# A table of maximum zone-centre phonon frequency without LO shift, elastic constant C11 and minimum optical phonon frequency for crystals of space group P-4m2

Below are 15 crystals of space group P-4m2 with their maximum zone-centre phonon frequency without LO shift, elastic constant C11 and minimum optical phonon frequency, each calculated with PBE using the unnamed plane-wave code.

| crystal | max. phonon at Γ, no LO shift (cm⁻¹) | C11 (GPa) | min. optical phonon at Γ (cm⁻¹) |
|---|---|---|---|
| InAuSb2 | 152.60 | 61.36 | 35 |
| YGaN2 | 584.02 | 210.16 | 161 |
| MnHgS2 | 272.56 | 83.07 | 44 |
| In6BiSb5 | 169.80 | 63.34 | 25 |
| Ga2AsP | 346.51 | 137.71 | 69 |
| Si3Sn | 441.62 | 139.60 | 98 |
| In2AsP | 278.95 | 95.86 | 58 |
| ZnHgTeS | 250.34 | 76.66 | 14 |
| TaSiC2 | 693.35 | 339.51 | 193 |
| Al2PN | 507.98 | 201.56 | 211 |
| Al2SbAs | 348.10 | 107.74 | 79 |
| CdHgTeS | 231.05 | 66.40 | 16 |
| Al2Ga3InN6 | 749.66 | 326.18 | 92 |
| GaInSb2 | 187.84 | 72.95 | 44 |
| MgHgS2 | 330.63 | 83.84 | 54 |

The elastic constant C11 and the maximum zone-centre phonon frequency without LO shift tend to move in the same direction here, so crystals with a higher elastic constant C11 generally have a higher maximum zone-centre phonon frequency without LO shift. The trend does not hold for Ga2AsP and Al2SbAs. With 137.71 GPa against 107.74 GPa, Ga2AsP has the higher elastic constant C11, and still its maximum zone-centre phonon frequency without LO shift, at 346.51 cm⁻¹, is lower than that of Al2SbAs, at 348.10 cm⁻¹. Taking only the 3 crystals that contain nitrogen, the mean elastic constant C11 is 245.97 GPa. The remaining crystals average 110.67 GPa. In this table, TaSiC2 has the highest elastic constant C11, at 339.51 GPa, and InAuSb2 the lowest, at 61.36 GPa.